We calculate the Debye temperature, elastic constant C44 and elastic constant C11 of 7 crystals of two elements with CHGNet 0.3.0, running the chgnet package, and collect the results in this table. Unlike the other columns, the mean atomic mass follows from the formula rather than from the calculations.

| crystal | structure | elastic Debye temperature (K) | mean atomic mass (u) | C44 (GPa) | C11 (GPa) |
|---|---|---|---|---|---|
| HgS | zinc blende | 156.4 | 116.3 | 16.70 | 73 |
| ZnPt3 | Cu3Au type | 173.9 | 162.7 | 35.20 | 237 |
| AlN | wurtzite | 712.0 | 20.5 | 69.95 | 314 |
| ZnS | wurtzite | 291.4 | 48.7 | 17.50 | 100 |
| ZnSe | wurtzite | 215.8 | 72.2 | 15.84 | 72 |
| LaP | rock salt | 196.9 | 84.9 | 10.72 | 114 |
| ZnO | wurtzite | 355.6 | 40.7 | 30.14 | 168 |

ZnSe shows the lowest elastic constant C11 (72 GPa), while AlN shows the highest (314 GPa). As a rule, though not without exceptions, the elastic constant C11 is higher where the elastic constant C44 is higher.

HgS and LaP run against this tendency: HgS has the higher elastic constant C44 (16.70 GPa against 10.72 GPa), yet its elastic constant C11 is lower (73 GPa against 114 GPa). The series ZnO 168 GPa, ZnS 100 GPa, ZnSe 72 GPa replaces one element by the next one down its group, and the elastic constant C11 drops at every step.